We calculated the volume per atom and formation energy for 9 crystals that contain tellurium and collected the results in the table below. The method was PBEsol, and the program was GPAW 26.7.0.

```
crystal      structure  volume per atom (Å³)  formation energy (eV/atom)
Li2SiTe3          Imm2                 28.85                       −0.47
Pb5Te2Se3         C2/m                 30.16                       −0.46
BaSnTeO2        P4/mmm                 21.81                       −1.13
CdHg2Te2Se        Imm2                 32.35                       −0.27
Ta4InTe4Se4      F-43m                 25.47                       −0.56
MoTe2O9         P4/mmm                 13.53                       −1.16
CuPb2TeO6        Fm-3m                 12.54                       −0.98
In2BiTe3         P-3m1                 30.73                       −0.24
NbTe         NiAs type                 22.63                       −0.13
```

The volume per atom and the formation energy tended to move together. Crystals whose volume per atom was larger mostly had a formation energy that was higher. Not all crystals followed this. Compared with NbTe, Pb5Te2Se3 had a larger volume per atom, 30.16 Å³ against 22.63 Å³, and still a lower formation energy, −0.46 eV/atom against −0.13 eV/atom.

Of all the crystals, NbTe had the highest formation energy (−0.13 eV/atom), while MoTe2O9 had the lowest (−1.16 eV/atom). Averaged over the 3 crystals that contain oxygen, the formation energy was −1.09 eV/atom. Averaged over the others, it was −0.35 eV/atom.